## How crystals of space group R3m compare in volume per atom, elastic constant C11, density and minimum optical phonon frequency

Using SevenNet-l3i5 as implemented in SevenNet, we computed the volume per atom, elastic constant C11, density and minimum optical phonon frequency of 10 crystals of space group R3m, and the table shows them side by side.

\begin{tabular}{lrrrr}
\hline
crystal & volume per atom (Å³) & C11 (GPa) & density (g/cm³) & min. optical phonon at Γ (cm⁻¹) \\
\hline
Hf2TaNb2C5 & 11.81 & 482.27 & 11.020 & 71.88 \\
Pd5SiPb & 17.03 & 135.76 & 10.691 & 59.50 \\
Cd2Sn2C3 & 16.97 & 116.01 & 6.966 & 34.60 \\
YSbTeSe & 29.45 & 30.00 & 5.881 & 36.61 \\
MgIrP2 & 20.66 & 82.38 & 5.597 & 92.76 \\
Ge4Sn5C & 26.65 & 80.27 & 5.583 & 26.18 \\
Cd5Se4S & 29.16 & 69.37 & 5.183 & 24.54 \\
TiZnSeC & 19.08 & 71.87 & 4.444 & 82.56 \\
Mg2Zn3O5 & 12.35 & 200.86 & 4.368 & 61.02 \\
V4SeS7 & 18.57 & 54.69 & 3.778 & 41.33 \\
\hline
\end{tabular}

Across the table, elastic constants C11 run from 30.00 GPa for YSbTeSe to 482.27 GPa for Hf2TaNb2C5. Where the volume per atom is larger, the elastic constant C11 is usually lower. One pair that goes against it is Ge4Sn5C and V4SeS7. Although Ge4Sn5C has the larger volume per atom, 26.65 Å³ compared with 18.57 Å³, its elastic constant C11 of 80.27 GPa is higher than the 54.69 GPa of V4SeS7. Averaged over the 4 crystals that contain selenium, the elastic constant C11 comes to 56.48 GPa. For the others it is 182.93 GPa.